Calculated defect formation energy and density of states near the Fermi level of lithium interstitials

The table below lists the defect formation energy and density of states near the Fermi level of 8 lithium interstitials, calculated with PBEsol in Quantum ESPRESSO 7.5.

\begin{tabular}{lrrrr}
\hline
crystal & crystal structure & defect & defect formation energy (eV) & DOS within 0.4 eV of the Fermi level (states/eV per atom) \\
\hline
MgSiAs2 & R-3m & Li interstitial, cell of 53 atoms & -0.111 & 0.366 \\
SiGe3Sn4 & P3m1 & Li interstitial, cell of 33 atoms & -0.301 & 0.182 \\
ZnCuO2 & P3m1 & Li interstitial, cell of 37 atoms & -1.989 & 0.578 \\
YSb & rock salt & Li interstitial, cell of 33 atoms & 0.030 & 0.180 \\
YSc5N6 & P-3m1 & Li interstitial, cell of 37 atoms & 2.119 & 0.068 \\
MgSnN2 & P-6m2 & Li interstitial, cell of 33 atoms & -0.254 & 0.046 \\
Al2Ga2PN3 & P3m1 & Li interstitial, cell of 33 atoms & 1.400 & 0.116 \\
CuO & P4\_2/mmc & Li interstitial, cell of 33 atoms & -0.548 & 0.563 \\
\hline
\end{tabular}

Among these crystals, the Li interstitial in ZnCuO2 shows the highest density of states near the Fermi level (0.578 states/eV per atom), while the Li interstitial in MgSnN2 shows the lowest (0.046 states/eV per atom). Crystals with a higher defect formation energy generally have a lower density of states near the Fermi level. Against this tendency, the density of states near the Fermi level of the Li interstitial in YSb is higher than that of the Li interstitial in MgSnN2, 0.180 states/eV per atom as opposed to 0.046 states/eV per atom, even though the Li interstitial in YSb has the higher defect formation energy of the two (0.030 eV as opposed to −0.254 eV).